The following table contains the change in volume per atom, substitution energy and distance to the site's neighbours of 8 selenium-doped crystals. These values were obtained by calculation with MACE-MPA-0, run in MACE.

| crystal | crystal structure | defect | change in volume (%) | substitution energy (eV) | mean distance to neighbours (Å) |
|---|---|---|---|---|---|
| Ga2SbAs | P-4m2 | Se-doped, cell of 32 atoms | −0.9 | −0.5 | 2.613 |
| Al4GaAs4P | R3m | Se-doped, cell of 40 atoms | −0.3 | −0.3 | 2.569 |
| Bi2TeO2 | I4/mmm | Se-doped, cell of 25 atoms | −1.4 | −0.2 | 3.726 |
| CdCu2SiS4 | Pmn2_1 | Se-doped, cell of 32 atoms | 1.1 | 0.3 | 2.474 |
| ZrOsP | P-62m | Se-doped, cell of 27 atoms | 1.0 | 1.8 | 2.638 |
| InP | zinc blende | Se-doped, cell of 32 atoms | −0.1 | 2.1 | 2.579 |
| InCuO2 | R-3m | Se-doped, cell of 28 atoms | 4.5 | 3.2 | 2.133 |
| MgAl2O4 | Cmcm | Se-doped, cell of 70 atoms | 3.3 | 7.9 | 2.294 |

A smaller change in volume per atom was usually found in the crystals whose distance to the site's neighbours was larger. This tendency did not hold for Se-doped ZrOsP and Se-doped Al4GaAs4P. Although Se-doped ZrOsP had the larger distance to the site's neighbours (2.638 Å against 2.569 Å), its change in volume per atom of 1.0 % was larger than the −0.3 % of Se-doped Al4GaAs4P. The distance to the site's neighbours ranged from 2.133 Å for Se-doped InCuO2 to 3.726 Å for Se-doped Bi2TeO2. Defect energies were computed for neutral defects, with atoms exchanged against the pure elements.